This table holds the maximum atomic spin moment and maximum gap near the Fermi level for 16 point defects in crystals that contain magnesium. None of it is measured: the numbers were computed with r2SCAN, using VASP 6.6.1. Before these calculations, all structures had been relaxed with PBEsol.

| crystal | crystal structure | defect | max. spin moment of an atom (μB) | max. gap near the Fermi level (eV) |
|---|---|---|---|---|
| Mg2Cd4Te3Se3 | P3m1 | Sb-doped, cell of 36 atoms | 0.286 | 1.07 |
| Mg2SiSnN4 | I-4 | Mg vacancy (site 1 of 2), cell of 31 atoms | 0.343 | 1.52 |
| RbMgH3 | cubic perovskite | H vacancy, cell of 39 atoms | 0.035 | 2.02 |
| Mg3Br4F2 | I4/mmm | S-doped, cell of 36 atoms | 0.507 | 2.38 |
| Mg2SnO4 | spinel | In-doped, cell of 28 atoms | 0.148 | 2.52 |
| Mg2ZnO3 | P-3m1 | N-doped, +3% biaxial strain in the (0001) plane, cell of 24 atoms | 0.415 | 2.83 |
| Mg4Si2GeSnN8 | P1 | Mg-on-Si antisite (site 2 of 2), cell of 32 atoms | 0.310 | 3.00 |
| MgSnO3 | R-3 | Na-doped, cell of 40 atoms | 0.094 | 3.35 |
| MgF2 | P4_2/mnm | Se-doped, −1% biaxial strain in the (001) plane, cell of 24 atoms | 0.529 | 3.37 |
| MgH4C4O4 | C2 | H interstitial, cell of 27 atoms | 0.386 | 3.56 |
| Mg2SiGeN4 | Pc | Ga-doped, cell of 32 atoms | 0.159 | 3.70 |
| MgO | rock salt | P-doped, cell of 32 atoms | 0.315 | 3.70 |
| MgSc2O4 | spinel | Sc vacancy, cell of 27 atoms | 0.439 | 3.75 |
| Mg2ZrO4 | Imma | La-doped, cell of 28 atoms | 0.345 | 3.90 |
| Mg2SiGeO6 | R3 | Ge vacancy, cell of 39 atoms | 0.534 | 3.99 |
| Li6MgCl8 | Fm-3m | Cl vacancy (6-fold site), cell of 29 atoms | 0.014 | 4.10 |

Of all the entries, the Ge vacancy in Mg2SiGeO6 has the largest maximum atomic spin moment, at 0.534 μB, and the Cl vacancy in Li6MgCl8 has the smallest, at 0.014 μB. As far as this table goes, the maximum atomic spin moment and the maximum gap near the Fermi level are not related in any obvious way. Although the Mg vacancy in Mg2SiSnN4 and La-doped Mg2ZrO4 are close in maximum atomic spin moment (0.343 μB and 0.345 μB), they are well apart in maximum gap near the Fermi level (1.52 eV and 3.90 eV).